**Density and volume per atom across crystals that contain boron**

Below are r2SCAN values of density and volume per atom for 12 crystals that contain boron, obtained with the unnamed code. Unlike the other columns, the mean atomic mass is fixed by the formula alone.

| crystal | structure | density (g/cm³) | volume per atom (Å³) | mean atomic mass (u) |
|---|---|---|---|---|
| W2B | I4/mcm | 17.086 | 12.261 | 126.16 |
| LaRh3B | Pm-3m | 9.860 | 15.441 | 91.69 |
| GaAg2BTe2Se2 | C2 | 5.975 | 24.644 | 88.68 |
| AgBS2 | I-42d | 4.703 | 16.135 | 45.70 |
| Co4BC | Fdd2 | 7.919 | 9.036 | 43.09 |
| RuB2 | P6_3/mmc | 7.661 | 8.865 | 40.90 |
| ZrNbB4 | Pmmm | 6.466 | 9.732 | 37.90 |
| Ge2BC2 | I4/mmm | 4.879 | 12.260 | 36.02 |
| CoB | Pnma | 7.665 | 7.554 | 34.87 |
| VB | rock salt | 5.273 | 9.723 | 30.88 |
| Al3BN4 | P-43m | 3.331 | 9.210 | 18.47 |
| BC2N | Pmm2 | 3.455 | 5.868 | 12.21 |

Mean atomic mass and volume per atom tend to increase together across the table. The trend does not hold for Co4BC and Ge2BC2: with a higher mean atomic mass (43.09 u against 36.02 u), Co4BC has a smaller volume per atom (9.036 Å³ against 12.260 Å³). Among these crystals, GaAg2BTe2Se2 shows the largest volume per atom and BC2N the smallest, with 24.644 Å³ and 5.868 Å³.